Here are the effective hole mass, effective electron mass, minimum direct gap and shear modulus for 9 crystals that contain aluminium. All values were calculated with PBEsol, using the unnamed code.

| crystal | hole mass (mₑ) | electron mass (mₑ) | minimum direct gap (eV) | shear modulus (GPa) |
|---|---|---|---|---|
| Al2Ga2InAs5 (Imm2) | 0.13 | 0.05 | 0.6 | 37 |
| Al3Ga2As5 (R3m) | 0.16 | 0.07 | 1.0 | 41 |
| AlIn2N3 (Immm) | 0.53 | 0.14 | 1.1 | 119 |
| AlGaInN3 (P6_3mc) | 0.60 | 0.14 | 0.9 | 83 |
| AlGaIn2O6 (Cm) | 2.55 | 0.22 | 1.5 | 50 |
| Al4As3P (Amm2) | 0.26 | 0.30 | 1.3 | 41 |
| AlGa2AsP2 (P3m1) | 0.18 | 0.36 | 1.3 | 47 |
| AlGaBP3 (P3m1) | 0.27 | 0.40 | 1.1 | 60 |
| Li3Al2GaO6 (C2/m) | 1.32 | 0.51 | 5.4 | 97 |

AlIn2N3 has the highest shear modulus in the table, 119 GPa, and Al2Ga2InAs5 the lowest, 37 GPa. As a rule, a larger effective hole mass goes with a higher shear modulus in this table, with some exceptions. AlGaIn2O6 and AlIn2N3 go against this. The effective hole mass of AlGaIn2O6 is larger (2.55 mₑ against 0.53 mₑ), but its shear modulus is lower than that of AlIn2N3 (50 GPa against 119 GPa). On average, the shear modulus is 42 GPa for the 4 crystals that contain arsenic and 82 GPa for the remaining ones.